For 11 crystals of two elements we computed the Young's modulus, minimum optical phonon frequency and Poisson's ratio with PBE in GPAW, and the results are collected in the table. The mean atomic mass is not a calculated property here. It is taken straight from the composition given by the formula.

| crystal | Young's modulus (GPa) | mean atomic mass (u) | min. optical phonon at Γ (cm⁻¹) | Poisson's ratio |
|---|---|---|---|---|
| HfAg3 (Cu3Au type) | 65.49 | 125.5 | 73.51 | 0.39 |
| CaPd2 (cubic Laves) | 100.56 | 84.3 | 65.01 | 0.32 |
| CaPt2 (cubic Laves) | 152.01 | 143.4 | 68.23 | 0.31 |
| Al2Co (I4/mmm) | 168.26 | 37.6 | 229.04 | 0.31 |
| ScF3 (ReO3 type) | 110.78 | 25.5 | 125.36 | 0.30 |
| TaSi (Cmmm) | 227.86 | 104.5 | -98.76 | 0.29 |
| NaBi (P4/mmm) | 38.48 | 116.0 | 97.00 | 0.28 |
| AlSb (wurtzite) | 71.69 | 74.4 | 47.77 | 0.26 |
| Si3Sn (P-4m2) | 115.27 | 50.7 | 97.99 | 0.23 |
| GeS (R3m) | 67.29 | 52.3 | 123.63 | 0.21 |
| LuAl2 (cubic Laves) | 149.64 | 76.3 | 109.57 | 0.20 |

Al2Co has the highest minimum optical phonon frequency in the table, at 229.04 cm⁻¹, and TaSi has the lowest minimum optical phonon frequency, at -98.76 cm⁻¹. There is a tendency in the table: a higher minimum optical phonon frequency mostly comes with a lower mean atomic mass. Compare NaBi with AlSb. Although NaBi has a higher minimum optical phonon frequency (97.00 cm⁻¹ versus 47.77 cm⁻¹), its mean atomic mass is higher (116.0 u versus 74.4 u). The minimum optical phonon frequency of NaBi (97.00 cm⁻¹) is very close to that of Si3Sn (97.99 cm⁻¹), while the mean atomic mass is clearly different: 116.0 u for NaBi and 50.7 u for Si3Sn. A word on the phonon table for those new to it: negative frequencies are how imaginary ones are written, and any structure that has them is not stable in this form.